Maximum zone-centre phonon frequency without LO shift and minimum optical phonon frequency: crystals that contain hafnium

Here are 6 crystals that contain hafnium. The maximum zone-centre phonon frequency without LO shift and minimum optical phonon frequency in each row come from PET-OMat-S calculations run in UPET 0.3.1.

```
crystal     structure  max. phonon at Γ, no LO shift (cm⁻¹)  min. optical phonon at Γ (cm⁻¹)
HfTiW2O10        Pmm2                                   940                           -325.2
HfSi5Ge3C3       P3m1                                   833                            -80.8
Zr2HfNbO8       I-42m                                   662                             39.7
Zr3HfN4        P4/mmm                                   484                            115.1
HfTa2CrW2        C2/m                                   336                             85.2
HfTiCuAs3        Pmm2                                   249                             65.2
```

Crystals with a higher minimum optical phonon frequency mostly have a lower maximum zone-centre phonon frequency without LO shift. Zr3HfN4 and HfTiCuAs3 go against this. Zr3HfN4 has the higher minimum optical phonon frequency, 115.1 cm⁻¹ to 65.2 cm⁻¹, while its maximum zone-centre phonon frequency without LO shift of 484 cm⁻¹ is higher than the 249 cm⁻¹ of HfTiCuAs3. A word on the phonon table. Negative values mark imaginary frequencies, and a structure with an imaginary frequency is not stable in this form. Calculations of this kind do not show whether all of these crystals can be made, and some of them exist only on paper.